# Calculated substitution energy and distance to the site's neighbours for point defects in crystals that contain zirconium

We take 11 point defects in crystals that contain zirconium and compare their substitution energy and distance to the site's neighbours, calculated with r2SCAN using VASP.

```
crystal     crystal structure                      defect  substitution energy (eV)  mean distance to neighbours (Å)
ZrV2              cubic Laves  Hf-doped, cell of 24 atoms                     -0.08                             3.05
ZrAg                     R-3m  Hf-doped, cell of 32 atoms                      0.15                             3.03
ZrPdAs                  P-62m  Hf-doped, cell of 27 atoms                      0.42                             2.94
ZrAl3                  I4/mmm  Hf-doped, cell of 32 atoms                      0.38                             2.89
Zr3HfSi4S4               I4mm  Cl-doped, cell of 24 atoms                      0.83                             2.76
ZrTiSi4                  F222  Nb-doped, cell of 36 atoms                     -0.26                             2.71
Zr2HfN3                 P-3m1  Pb-doped, cell of 24 atoms                      6.86                             2.48
Zr2Hf2CN3                P3m1  Bi-doped, cell of 32 atoms                      7.28                             2.45
ZrN                 NiAs type  Nb-doped, cell of 36 atoms                      1.36                             2.26
ZrHf3N4                P4/mmm   C-doped, cell of 32 atoms                      1.35                             2.25
Zr2HfTiO8               I-42m   N-doped, cell of 24 atoms                      5.46                             1.93
```

The substitution energy spans from Nb-doped ZrTiSi4, at -0.26 eV, to Bi-doped Zr2Hf2CN3, at 7.28 eV. Crystals with a higher substitution energy tend to have a smaller distance to the site's neighbours, though not in every case.

Take Hf-doped ZrPdAs and Nb-doped ZrTiSi4: the substitution energy is higher for Hf-doped ZrPdAs (0.42 eV against -0.26 eV), but the distance to the site's neighbours is larger (2.94 Å against 2.71 Å). Averaged over the 5 crystals that contain hafnium, the substitution energy is 4.36 eV, against 0.33 eV for the rest. Each defect is neutral, and the energies count atoms as exchanged with the pure elements.